# Calculated elastic constant C11 and longitudinal speed of sound of crystals of space group P6_3/mmc

For 9 crystals of space group P6_3/mmc, this entry gives elastic constant C11 and longitudinal speed of sound as obtained from PET-MAD-S 1.6 calculations in UPET. Being fixed by the formula, the mean atomic mass is listed for reference and was not calculated.

| crystal | C11 (GPa) | longitudinal speed of sound (km/s) | mean atomic mass (u) |
|---|---|---|---|
| Si | 167 | 8.36 | 28.1 |
| Nb3Al3C5 | 403 | 8.33 | 38.2 |
| NaCuAs | 115 | 3.97 | 53.8 |
| NaAgAs | 119 | 3.77 | 68.6 |
| SrPdP | 143 | 4.61 | 75.0 |
| NaPd2 | 143 | 4.24 | 78.6 |
| HfNb2C | 244 | 4.81 | 94.1 |
| NaAuAs | 117 | 2.97 | 98.3 |
| Ag | 130 | 3.49 | 107.9 |

A higher elastic constant C11 goes, on the whole, with a higher longitudinal speed of sound. Against the trend, Ag combines a higher elastic constant C11 than NaCuAs (130 GPa versus 115 GPa) with a lower longitudinal speed of sound (3.49 km/s versus 3.97 km/s). In this set the elastic constant C11 is highest for Nb3Al3C5 (403 GPa) and lowest for NaCuAs (115 GPa). Down one group of the periodic table, with only one element changed, the elastic constant C11 does not change in one direction: NaCuAs 115 GPa, NaAgAs 119 GPa, NaAuAs 117 GPa. Split by whether they contain sodium, the crystals give mean elastic constants C11 of 124 GPa for the 4 that do and 217 GPa for the others.